Table of density, formation energy and lattice parameter a for crystals of space group I-42m that contain bismuth

The values in the table are computed ones: the density, formation energy and lattice parameter a of 7 crystals of space group I-42m that contain bismuth, from PBEsol runs in GPAW. The mean atomic mass is included for reference and is simply worked out from the formula of each crystal.

```
crystal     density (g/cm³)  formation energy (eV/atom)  a (Å)  mean atomic mass (u)
NaAg2BiTe4             5.68                       −0.09  6.837                   120
In2CdGeBi4             7.25                        0.11  6.633                   156
In4GeBi2Te             6.43                       −0.02  6.516                   135
In4BiP3                5.66                       −0.11  6.074                    95
KNb2BiO6               6.91                       −2.21  5.625                    53
NaTi2BiO6              6.21                       −2.45  5.380                    42
LaAl2BiO6              7.65                       −2.75  5.321                    50
```

In the lattice parameter a column the two ends are NaAg2BiTe4 and LaAl2BiO6: NaAg2BiTe4 has the largest lattice parameter a with 6.837 Å, and LaAl2BiO6 the smallest lattice parameter a with 5.321 Å. Crystals with a higher formation energy tend to have a larger lattice parameter a as well, though this is not a strict rule.

An example that breaks the trend is In2CdGeBi4, which has a higher formation energy than NaAg2BiTe4 (0.11 eV/atom and −0.09 eV/atom) but a lattice parameter a that is smaller (6.633 Å and 6.837 Å). The 3 crystals that contain oxygen have a mean lattice parameter a of 5.442 Å, the others one of 6.515 Å. A word of caution: whether each of these crystals can be made is not something these calculations show. Some exist only on paper.